This table collects calculated band gaps for 9 crystals of space group P4_2/mnm, obtained with PBEsol in SIESTA. These calculations start from structures relaxed with another method, r2SCAN. The mean atomic mass is not a calculated result but follows from the formula. Band gaps from PBEsol are usually lower than the measured ones.

\begin{tabular}{lrr}
\hline
crystal & mean atomic mass (u) & band gap (eV) \\
\hline
VO2 & 28 & 0.000 \\
HfNi4As2 & 80 & 0.000 \\
HfNi4P2 & 68 & 0.000 \\
Tl3Fe & 167 & 0.000 \\
Ga3Fe & 66 & 0.440 \\
In3Os & 134 & 0.473 \\
K2Zn6O7 & 39 & 0.807 \\
MgSb2O6 & 40 & 1.145 \\
HfO2 & 70 & 3.790 \\
\hline
\end{tabular}

Averaged over the 4 crystals that contain oxygen, the band gap is 1.435 eV, compared with 0.183 eV for the rest. No clear tendency links the band gap of these crystals to their mean atomic mass.